The table lists 7 crystals that contain bismuth with their bulk modulus and Fermi velocity. All values come from PBE calculations run in Quantum ESPRESSO.

```
crystal   structure  bulk modulus (GPa)  mean Fermi velocity (×10⁵ m/s)
InBiN2       P4/mmm                 132                            6.83
AuBi2      fluorite                  65                           12.47
ScBi      rock salt                  59                            6.09
YBi       rock salt                  55                            6.98
LaBi3    Cu3Au type                  52                            7.91
LaBi      NiAs type                  45                            3.37
InBi      NiAs type                  38                            7.81
```

Now compare the bulk modulus with the Fermi velocity. In this table there is no clear relation between them. In the table, InBiN2 has the highest bulk modulus. That value is 132 GPa. At the other end sits InBi, with 38 GPa.